## Crystals of space group I4/m that contain oxygen: maximum zone-centre phonon frequency without LO shift, minimum optical phonon frequency and lattice parameter a

Here are calculated values for 7 crystals of space group I4/m that contain oxygen, covering maximum zone-centre phonon frequency without LO shift, minimum optical phonon frequency and lattice parameter a, obtained with MACE-MPA-0+D3(BJ) using MACE. The mean atomic mass is included for reference and follows from the formula, not from any calculation.

| crystal | max. phonon at Γ, no LO shift (cm⁻¹) | mean atomic mass (u) | min. optical phonon at Γ (cm⁻¹) | a (Å) |
|---|---|---|---|---|
| Mg2ZrSnO6 | 885.26 | 35.5 | -283.58 | 5.60 |
| Sr2TaBiO6 | 746.69 | 66.1 | -114.31 | 5.89 |
| Sr2NbBiO6 | 727.10 | 57.3 | -112.98 | 5.90 |
| Sr2VBiO6 | 690.89 | 53.1 | -81.91 | 5.75 |
| Sr2HfSnO6 | 764.89 | 56.8 | -74.30 | 5.72 |
| ScTaPb2O6 | 787.50 | 73.6 | -59.32 | 5.73 |
| Sr2HfTiO6 | 815.35 | 49.8 | -37.14 | 5.63 |

Of all the entries, Sr2NbBiO6 shows the largest lattice parameter a (5.90 Å) and Mg2ZrSnO6 the smallest (5.60 Å). Crystals with a higher maximum zone-centre phonon frequency without LO shift tend to have a smaller lattice parameter a, though the trend is not strict. The trend breaks for Sr2TaBiO6 relative to Sr2VBiO6, where a higher maximum zone-centre phonon frequency without LO shift (746.69 cm⁻¹ rather than 690.89 cm⁻¹) comes with a lattice parameter a that is larger, namely 5.89 Å rather than 5.75 Å. Going down the group in the series Sr2VBiO6 5.75 Å, Sr2NbBiO6 5.90 Å, Sr2TaBiO6 5.89 Å, the lattice parameter a neither rises nor falls consistently. Splitting the table, the 3 crystals that contain bismuth come to a mean lattice parameter a of 5.85 Å, and the others to 5.67 Å.

In the phonon table, any negative frequency should be read as an imaginary one. An imaginary frequency means the structure is not stable in this form.